## Effective electron mass and band gap of crystals of four elements, a worked exercise

Consider the following 10 crystals of four elements. Their effective electron mass and band gap were calculated using SIESTA 5.4.2 at the PW91 level, and the results are given in the table. All geometries were taken from earlier relaxations with PBEsol. The mean atomic mass is simply worked out from the formula, and so stands apart from the calculated values.

```
crystal,structure,mean atomic mass (u),electron mass (mₑ),band gap (eV)
Sc2AlGaO6,R3,28.3,2.309,4.4
Cs2KLiCl4,P4mm,56.7,0.512,4.1
Na3Li3CdBr8,C2/m,56.1,0.396,3.6
LaLuZr2O7,Imma,55.3,0.660,3.0
LaTaSi2O8,I-4m2,42.0,2.181,3.0
Mg2ZrTiO6,Pmm2,28.4,0.488,2.7
AlGa2AsP2,P3m1,50.5,0.379,1.4
Ba2ScTaO6,P4/mmm,59.7,0.434,1.1
YSc2InN4,Cmme,43.7,0.261,0.7
Na2Zn2SeC,P4mm,44.6,0.118,0.6
```

- Looking down the band gap column, the values run from 0.6 eV for Na2Zn2SeC up to 4.4 eV for Sc2AlGaO6.
- Crystals with a larger effective electron mass tend, on the whole, to have a larger band gap as well.
- This does not hold for every pair. Although the effective electron mass of LaTaSi2O8 (2.181 mₑ) is larger than that of Cs2KLiCl4 (0.512 mₑ), the band gap of LaTaSi2O8 is smaller: 3.0 eV against 4.1 eV.